For 13 crystals of space group Immm, lattice parameter b, lattice parameter a and minimum optical phonon frequency were calculated with HSE06, using the unnamed code. The results are tabulated below.

\begin{tabular}{lrrr}
\hline
crystal & b (Å) & a (Å) & min. optical phonon at Γ (cm⁻¹) \\
\hline
La2TaN3O & 4.0513 & 3.97 & -146 \\
Nb2PtSi2 & 5.2144 & 3.76 & 110 \\
HfTi2C3 & 4.4408 & 3.13 & 210 \\
Lu2TaN3O & 3.9628 & 3.85 & -267 \\
Au2Pt & 4.0622 & 2.85 & 82 \\
PtRh2 & 3.8268 & 2.71 & 129 \\
Nb2CuSi2 & 5.1563 & 3.70 & 133 \\
Y2TaAs3O & 4.9107 & 3.89 & -84 \\
PtRu2 & 3.7722 & 2.69 & 128 \\
Sc2TaN3O & 3.9676 & 3.84 & -293 \\
TiMo3 & 4.3666 & 3.15 & 186 \\
Sr2MnO3 & 3.9189 & 3.57 & 121 \\
Y2TaN3O & 3.9771 & 3.87 & -237 \\
\hline
\end{tabular}

As a rule, the minimum optical phonon frequency is lower in crystals whose lattice parameter a is larger. Compare Nb2CuSi2 and Au2Pt: lattice parameter a is 3.70 Å and 2.85 Å, minimum optical phonon frequency is 133 cm⁻¹ and 82 cm⁻¹. So Nb2CuSi2 has the larger lattice parameter a but the higher minimum optical phonon frequency. La2TaN3O is also an exception: it has the larger lattice parameter a (3.97 Å against 3.84 Å for Sc2TaN3O), yet its minimum optical phonon frequency is higher, at -146 cm⁻¹ against -293 cm⁻¹. The lattice parameter a of Y2TaAs3O and Sc2TaN3O is almost equal, 3.89 Å and 3.84 Å. Their minimum optical phonon frequency differs clearly: -84 cm⁻¹ against -293 cm⁻¹. Minimum optical phonon frequency climbs steadily along the series Sc2TaN3O -293 cm⁻¹, Y2TaN3O -237 cm⁻¹, La2TaN3O -146 cm⁻¹. Phonon table: any negative frequency listed is an imaginary one and shows that this form of the structure is not stable.